### Mean nearest-neighbour distance and density of crystals of space group Cmcm

All values in the table are calculated. They cover the mean nearest-neighbour distance and density of 21 crystals of space group Cmcm and come from PET-OMat-S runs in UPET.

| crystal | mean nearest-neighbour distance (Å) | density (g/cm³) |
|---|---|---|
| TiFeO3 | 2.010 | 4.922 |
| Hf3N2O3 | 2.093 | 9.021 |
| Ti3CN2 | 2.124 | 5.186 |
| PbZrO3 | 2.209 | 7.966 |
| CsCuO | 2.252 | 4.382 |
| Co2NiSi6 | 2.314 | 4.947 |
| ScCrGe2 | 2.471 | 5.547 |
| TiSi2 | 2.504 | 4.003 |
| LaNiSi2 | 2.540 | 5.849 |
| MnGa6 | 2.543 | 6.878 |
| HfSi2 | 2.575 | 7.909 |
| ZrSi2 | 2.591 | 4.845 |
| Li2Ga | 2.664 | 2.981 |
| Al2Cu | 2.685 | 4.482 |
| Na2PtAs2 | 2.751 | 5.666 |
| MgAg2 | 2.858 | 7.308 |
| CaGa | 2.932 | 3.468 |
| Na2AuSb | 2.941 | 5.725 |
| SrPb | 3.324 | 6.519 |
| TlI | 3.365 | 6.484 |
| BaPb | 3.452 | 6.652 |

The values give no clear sign that density and mean nearest-neighbour distance are connected in this set. Averaged over the 3 crystals that contain gallium, the density is 4.442 g/cm³. For the others it is 5.967 g/cm³.